**Volume per atom and density of states near the Fermi level for a set of crystals of three elements**

PBEsol calculations in VASP give the volume per atom and density of states near the Fermi level of the 7 crystals of three elements listed here. The formula alone fixes the mean atomic mass, so it is not a result of the calculations.

| crystal | structure | volume per atom (Å³) | mean atomic mass (u) | DOS within 0.2 eV of the Fermi level (states/eV per atom) |
|---|---|---|---|---|
| Ga2AsN | C2/m | 16.695 | 57.09 | 0.12 |
| InCu2Au | F-43m | 15.297 | 109.72 | 0.26 |
| Na2NCl | P-6m2 | 18.744 | 23.86 | 0.27 |
| W2GeC | R-3m | 13.306 | 113.08 | 0.66 |
| ZrNbC | R3m | 15.184 | 65.38 | 0.67 |
| NbFeB | P-62m | 10.702 | 53.19 | 0.68 |
| Fe3Co3Pt2 | Pmmm | 12.061 | 91.81 | 1.05 |

Volume per atom and density of states near the Fermi level tend to move in opposite directions, a larger volume per atom mostly paired with a lower density of states near the Fermi level. Compare Na2NCl with Ga2AsN: volume per atom 18.744 Å³ against 16.695 Å³, density of states near the Fermi level 0.27 states/eV per atom against 0.12 states/eV per atom. The volume per atom of Na2NCl is larger, and still its density of states near the Fermi level is higher. For InCu2Au, volume per atom 15.297 Å³ and density of states near the Fermi level 0.26 states/eV per atom, for ZrNbC, 15.184 Å³ and 0.67 states/eV per atom: close in volume per atom, clearly apart in density of states near the Fermi level.